### Volume per atom and Poisson's ratio across crystals that contain selenium

The table lists volume per atom and Poisson's ratio for 6 crystals that contain selenium, calculated with HISS+SOC in the unnamed plane-wave code. Mean atomic mass follows directly from composition and needs no calculation.

| crystal | structure | mean atomic mass (u) | volume per atom (Å³) | Poisson's ratio |
|---|---|---|---|---|
| BaW2Se6 | C2/m | 108.76 | 28.358 | 0.348 |
| LiGaSe2 | I-42d | 58.65 | 23.045 | 0.287 |
| Li2Ga2Se3S | C2 | 52.79 | 22.162 | 0.285 |
| Li2Ga2SeS3 | C2 | 41.06 | 20.496 | 0.284 |
| LiGaSeS | I2_12_12_1 | 46.92 | 21.291 | 0.283 |
| Li2TaNbSe6 | R3 | 76.16 | 21.949 | 0.269 |

At the top of the Poisson's ratio range is BaW2Se6 with 0.348. At the bottom is Li2TaNbSe6 with 0.269. Volume per atom and Poisson's ratio tend to rise together: where volume per atom is larger, Poisson's ratio is usually higher. Li2TaNbSe6 and Li2Ga2SeS3 go against this tendency. Li2TaNbSe6 has the larger volume per atom (21.949 Å³ against 20.496 Å³), yet its Poisson's ratio is lower: 0.269 against 0.284.